This table holds calculated values of the volume per atom and density for 8 crystals that contain tantalum. The calculations were done in the unnamed plane-wave code at the PBEsol level.

<table>
<tr><th>crystal</th><th>structure</th><th>volume per atom (Å³)</th><th>density (g/cm³)</th></tr>
<tr><td>ZrTaN2</td><td>Pmma</td><td>11.040</td><td>11.3</td></tr>
<tr><td>TaAsO4</td><td>Cmmm</td><td>12.001</td><td>7.4</td></tr>
<tr><td>TaSiC2</td><td>I-42d</td><td>12.026</td><td>8.0</td></tr>
<tr><td>TaRuPb2O6</td><td>P4/mmm</td><td>12.730</td><td>10.3</td></tr>
<tr><td>Li2TaNbN2Cl2</td><td>P3m1</td><td>13.262</td><td>6.1</td></tr>
<tr><td>BaSr4Ta2Nb2O15</td><td>P3m1</td><td>13.370</td><td>6.6</td></tr>
<tr><td>TaVS5</td><td>P-1</td><td>18.283</td><td>5.1</td></tr>
<tr><td>TaVSe8</td><td>P422</td><td>21.222</td><td>6.8</td></tr>
</table>

There is a general tendency for the volume per atom to be smaller in crystals whose density is higher. An exception appears with TaRuPb2O6 and TaAsO4. The volume per atom of TaRuPb2O6 is larger (12.730 Å³, against 12.001 Å³ for TaAsO4), even though TaRuPb2O6 has the higher density (10.3 g/cm³, against 7.4 g/cm³). The atoms of TaRuPb2O6 take up more room than those of TaAsO4, yet TaRuPb2O6 is the denser crystal. This is because its mean atomic mass, 79.2 u, exceeds that of TaAsO4, 53.3 u, by enough to outweigh the larger volume per atom. A similar case involves TaVSe8 and Li2TaNbN2Cl2. Comparing the two, TaVSe8 has the higher density at 6.8 g/cm³, whereas Li2TaNbN2Cl2 has 6.1 g/cm³. Even so, the volume per atom of TaVSe8 is larger than that of Li2TaNbN2Cl2, 21.222 Å³ against 13.262 Å³. The higher density of TaVSe8 comes entirely from the mass of its atoms. Their mean atomic mass is 86.4 u, whereas for Li2TaNbN2Cl2 it is 48.3 u, and this difference is large enough to offset the larger volume per atom of TaVSe8. The highest density in the table belongs to ZrTaN2 (11.3 g/cm³). The lowest density belongs to TaVS5 (5.1 g/cm³).